### Calculated mean nearest-neighbour distance and minimum direct gap for sheets that contain bismuth

Each of the 8 sheets that contain bismuth in the table was calculated with PBEsol+D3(BJ) in SIESTA 5.4.2, and the table gives the resulting mean nearest-neighbour distance and minimum direct gap.

| crystal | form | mean nearest-neighbour distance (Å) | minimum direct gap (eV) |
|---|---|---|---|
| LiBiBr2Cl2 | 3 layers | 2.656 | 2.9 |
| Bi2Te3 | single layer | 3.076 | 1.3 |
| Bi2Se3 | 2 layers | 2.894 | 0.6 |
| BiSbTe2Se | 3 layers | 2.974 | 0.3 |
| Bi2S3 | parallel, S over a deeper S | 2.771 | 0.6 |
| BiSbTe3 | single layer | 3.042 | 1.1 |
| BiSbSe3 | single layer | 2.861 | 1.1 |
| Bi3SbTe6 | single layer | 3.042 | 1.2 |

The largest minimum direct gap in the table belongs to LiBiBr2Cl2 (2.9 eV), the smallest to BiSbTe2Se (0.3 eV). Within this set, there is no evident tendency linking mean nearest-neighbour distance with minimum direct gap. Averaged over the 3 crystals that contain selenium, the minimum direct gap is 0.7 eV, while the remaining crystals average 1.4 eV.